Listed below are the calculated band gaps of 9 crystals that contain oxygen. The calculations were done with r2SCAN+SOC in the unnamed code. Before these calculations, the structures were relaxed with a different method, r2SCAN. The mean atomic mass is given for reference. It depends only on the formula and was not computed.

| crystal | structure | mean atomic mass (u) | band gap (eV) |
|---|---|---|---|
| La2YO2 | I4/mmm | 79.7 | 0.000 |
| SrTa2PbO6 | P4/mmm | 75.3 | 0.000 |
| Sr3Hf2O7 | I4/mmm | 61.0 | 4.260 |
| WO3 | P-42_1m | 58.0 | 1.560 |
| Sr3Sn2O7 | I4/mmm | 51.0 | 2.965 |
| Sr3Ti2O7 | I4/mmm | 39.2 | 2.345 |
| Ga2O3 | Pna2_1 | 37.5 | 3.156 |
| ZnGeO3 | R-3 | 37.2 | 3.193 |
| Y2Si2O7 | C2/m | 31.5 | 5.455 |

Looking down the table, one sees that the mean atomic mass mostly runs opposite to the band gap: crystals with a larger band gap usually have a lower mean atomic mass. A comparison of Sr3Hf2O7 with Sr3Ti2O7 runs against this tendency: Sr3Hf2O7 has a larger band gap (4.260 eV against 2.345 eV), and yet its mean atomic mass, 61.0 u, is higher than the 39.2 u of Sr3Ti2O7.